Table of band gaps for crystals of space group P3m1 that contain selenium

Below are band gaps of 11 crystals of space group P3m1 that contain selenium. We calculated them with VASP at the HSE06 level. We did not relax the structures again here. They had already been relaxed with r2SCAN. Mean atomic masses were not calculated. They were taken from the formulas.

| crystal | mean atomic mass (u) | band gap (eV) |
|---|---|---|
| Hg4TeSe3 | 145.9 | 0.00 |
| SnPb5TeSe5 | 139.8 | 0.69 |
| CdHgSnSe3 | 111.4 | 0.96 |
| Cd2TeSe | 107.8 | 1.06 |
| Cd4TeSe3 | 101.8 | 0.97 |
| Cd3Hg3SeS5 | 98.2 | 0.93 |
| BeCdHgSe3 | 93.2 | 1.16 |
| ZnCd2Se3 | 87.9 | 1.62 |
| Zn4TeSe3 | 78.3 | 1.53 |
| Zn3SeS2 | 56.5 | 2.73 |
| MgZn3Se2S2 | 55.3 | 2.77 |

On the whole, the mean atomic mass is lower in crystals whose band gap is larger. The tendency does not hold for Cd2TeSe compared with Cd3Hg3SeS5. Cd2TeSe has the larger band gap, 1.06 eV against 0.93 eV. Its mean atomic mass of 107.8 u is still higher than the 98.2 u of Cd3Hg3SeS5.

The band gap decreases steadily along Zn4TeSe3 1.53 eV, Cd4TeSe3 0.97 eV, Hg4TeSe3 0.00 eV. Among the entries, 4 contain zinc. Their band gap averages 2.16 eV, while the other crystals average 0.82 eV.